For this exercise I calculated the densities of states near the Fermi level of 12 crystals that contain gold with PBEsol, running FLEUR, and collected the results in the table below. Unlike the other columns, the mean atomic mass needs no calculation beyond the formula.

<table>
<tr><th>crystal</th><th>structure</th><th>DOS within 0.2 eV of the Fermi level (states/eV per atom)</th><th>mean atomic mass (u)</th></tr>
<tr><td>Li2AuSb</td><td>F-43m</td><td>0.085</td><td>83.15</td></tr>
<tr><td>AgAu2</td><td>P6_3/mmc</td><td>0.255</td><td>167.27</td></tr>
<tr><td>LaAuSb2</td><td>P4/nmm</td><td>0.296</td><td>144.85</td></tr>
<tr><td>GaAu4Sn</td><td>R3</td><td>0.302</td><td>162.72</td></tr>
<tr><td>HfInAu2</td><td>Heusler</td><td>0.314</td><td>171.81</td></tr>
<tr><td>GaAu5</td><td>R32</td><td>0.330</td><td>175.76</td></tr>
<tr><td>AlAu5</td><td>R32</td><td>0.331</td><td>168.64</td></tr>
<tr><td>In2Au3Pd2Sb3</td><td>P2/m</td><td>0.406</td><td>139.87</td></tr>
<tr><td>In3Au</td><td>C2/m</td><td>0.412</td><td>135.36</td></tr>
<tr><td>LiLaAu4Ge4</td><td>P4mm</td><td>0.423</td><td>122.42</td></tr>
<tr><td>HfAu2</td><td>I4/mmm</td><td>0.475</td><td>190.81</td></tr>
<tr><td>Gd2AuSb4</td><td>P-4m2</td><td>0.529</td><td>142.64</td></tr>
</table>

In this table, mean atomic mass and density of states near the Fermi level are not related in any clear way.